## Crystals that contain aluminium: basal-plane phonon-limited resistivity at 300 K, formation energy, Fermi velocity and density from calculations

Each row is one of 10 crystals that contain aluminium, and the columns give the basal-plane phonon-limited resistivity at 300 K, formation energy, Fermi velocity and density. The numbers are calculated, using r2SCAN as implemented in the unnamed code.

| crystal | basal-plane phonon-limited resistivity at 300 K (μΩ cm) | formation energy (eV/atom) | mean Fermi velocity (×10⁵ m/s) | density (g/cm³) |
|---|---|---|---|---|
| Ti2AlRu (P4/mmm) | 43 | −0.5601 | 2.40 | 6.1 |
| TiAlW2 (P4/mmm) | 33 | 0.0406 | 4.40 | 11.7 |
| TiAl2Ni (P4/mmm) | 13 | −0.5851 | 4.17 | 4.8 |
| TiAlC2 (R-3m) | 12 | −0.2375 | 4.86 | 4.1 |
| NbAlRu2 (P4/mmm) | 11 | −0.6587 | 4.79 | 9.2 |
| Al2NiRu (P4/mmm) | 9 | −0.7438 | 5.51 | 7.1 |
| Al2CuRu (P4/mmm) | 8 | −0.5707 | 6.99 | 6.9 |
| Al2Ir (P4/mmm) | 7 | −0.7416 | 9.72 | 8.1 |
| AlNiCu2 (P4/mmm) | 6 | −0.2867 | 5.81 | 7.6 |
| AlCu3 (P4/mmm) | 4 | −0.1884 | 10.44 | 7.5 |

The basal-plane phonon-limited resistivity at 300 K is highest for Ti2AlRu (43 μΩ cm) and lowest for AlCu3 (4 μΩ cm). Roughly speaking, the crystals with the higher Fermi velocity are the ones with the lower basal-plane phonon-limited resistivity at 300 K, though there are exceptions.

TiAlW2 and TiAl2Ni go against the trend. TiAlW2 has the higher Fermi velocity of the two (4.40 ×10⁵ m/s versus 4.17 ×10⁵ m/s), but its basal-plane phonon-limited resistivity at 300 K of 33 μΩ cm is higher than the 13 μΩ cm we get for TiAl2Ni. A quick split helps here: the 4 crystals that contain titanium come to 25 μΩ cm in mean basal-plane phonon-limited resistivity at 300 K, the others to 8 μΩ cm.